# Results for films with (11-20) faces: ionisation energy, electron affinity and minimum direct gap

The ionisation energy, electron affinity and minimum direct gap of 14 films with (11-20) faces were computed with PBE. SIESTA was used for all runs, and the table shows the results. The crystal structures were relaxed beforehand with another method, r2SCAN.

| crystal | crystal structure | film | ionisation energy (eV) | electron affinity (eV) | minimum direct gap (eV) |
|---|---|---|---|---|---|
| Rb2PdC2(11-20) | P-3m1 | 8.0 Å | 2.349 | 1.299 | 1.248 |
| Ba2PCl(11-20) | R-3m | 9.2 Å | 2.397 | 0.882 | 1.547 |
| Na2PtC2(11-20) | P-3m1 | 4.5 Å | 2.564 | 1.655 | 0.921 |
| BaCd2P2(11-20) | P-3m1 | 4.5 Å | 3.660 | 2.334 | 1.325 |
| NaLuS2(11-20) | R-3m | 5.8 Å | 4.267 | 2.546 | 1.721 |
| KYS2(11-20) | R-3m | 8.1 Å | 4.333 | 1.865 | 2.468 |
| SnPbSe2(11-20) | R-3m | 13.0 Å | 4.379 | 3.621 | 0.773 |
| AlInP2(11-20) | R3m | 6.0 Å | 5.342 | 4.674 | 0.686 |
| InP(11-20) | wurtzite | 4.2 Å | 5.486 | 3.417 | 2.105 |
| Zn5Te4Se(11-20) | R3m | 4.2 Å | 5.489 | 2.675 | 2.814 |
| CsGeCl3(11-20) | R3m | 7.7 Å | 5.657 | 2.464 | 3.193 |
| ZnCdSeS(11-20) | R3m | 10.0 Å | 5.726 | 3.987 | 1.739 |
| KNO3(11-20) | R3m | 11.0 Å | 5.785 | 2.879 | 2.908 |
| ScAlO3(11-20) | R3c | 10.1 Å | 6.527 | 2.658 | 3.869 |

As a tendency, the ionisation energy is higher in crystals whose minimum direct gap is larger. Ba2PCl(11-20) and AlInP2(11-20) break the tendency. With 1.547 eV, Ba2PCl(11-20) has a larger minimum direct gap than AlInP2(11-20), which has 0.686 eV. Yet the ionisation energy of Ba2PCl(11-20), 2.397 eV, is lower than that of AlInP2(11-20), 5.342 eV. The largest minimum direct gap belongs to ScAlO3(11-20), at 3.869 eV. The smallest belongs to AlInP2(11-20), at 0.686 eV.